For 9 crystals that contain beryllium, the Debye temperature, elastic constant C33 and mean nearest-neighbour distance shown below come from calculations with r2SCAN, run in VASP.

| crystal | elastic Debye temperature (K) | C33 (GPa) | mean nearest-neighbour distance (Å) |
|---|---|---|---|
| BeSnSb2 (I-42d) | 272 | 85 | 2.56 |
| Be2SiSnSb4 (I-4) | 303 | 94 | 2.52 |
| Be2SiSnAs4 (I-4) | 405 | 127 | 2.32 |
| Be2TeSe (I-42d) | 391 | 116 | 2.30 |
| BeGeAs2 (I-42d) | 420 | 137 | 2.30 |
| BeSnP2 (I-42d) | 454 | 133 | 2.28 |
| BeSe (wurtzite) | 462 | 185 | 2.24 |
| Be4CdSe3S2 (I-4m2) | 406 | 134 | 2.23 |
| BeTeO4 (I-4) | 293 | 46 | 1.66 |

- Where the elastic constant C33 is higher, the Debye temperature is mostly higher too.
- The tendency has exceptions, among them BeSnSb2 and BeTeO4. Although the elastic constant C33 of BeSnSb2 is higher, at 85 GPa against 46 GPa, its Debye temperature is lower: 272 K against 293 K.
- The 3 crystals that contain selenium have a mean elastic constant C33 of 145 GPa, the others one of 104 GPa.